Table of change in volume per atom and distance to the site's neighbours for manganese-doped crystals

We calculated the change in volume per atom and distance to the site's neighbours of 9 manganese-doped crystals with rev-vdW-DF2, using VASP. The results are listed below.

```
crystal,crystal structure,defect,change in volume (%),mean distance to neighbours (Å)
TiCl3,P6_3/mcm,"Mn-doped, cell of 24 atoms",1.583,2.49
TaCrS4,P-6m2,"Mn-doped, cell of 24 atoms",0.150,2.31
FeClO,P2/c,"Mn-doped, cell of 36 atoms",-0.142,1.88
TiTaTe4,P-3m1,"Mn-doped, cell of 24 atoms",-0.208,2.70
InSe,P6_3/mmc,"Mn-doped, cell of 32 atoms",-1.108,2.53
Ti2TaMoSe8,Pmm2,"Mn-doped, cell of 24 atoms",-1.377,2.50
Ga2In2Se3S,P3m1,"Mn-doped, cell of 32 atoms",-1.409,2.43
GeSb4Te7,P-3m1,"Mn-doped, cell of 36 atoms",-1.757,2.87
GeSb2Te2Se2,R3m,"Mn-doped, cell of 28 atoms",-2.652,2.72
```

Of all entries, Mn-doped TiCl3 has the largest change in volume per atom (1.583 %) and Mn-doped GeSb2Te2Se2 the smallest change in volume per atom (-2.652 %). Compared pair by pair, the crystal whose distance to the site's neighbours is larger usually has the smaller change in volume per atom. The tendency does not hold for Mn-doped TiTaTe4 and Mn-doped Ga2In2Se3S. Although Mn-doped TiTaTe4 has a larger distance to the site's neighbours (2.70 Å against 2.43 Å), its change in volume per atom of -0.208 % is larger than the -1.409 % of Mn-doped Ga2In2Se3S.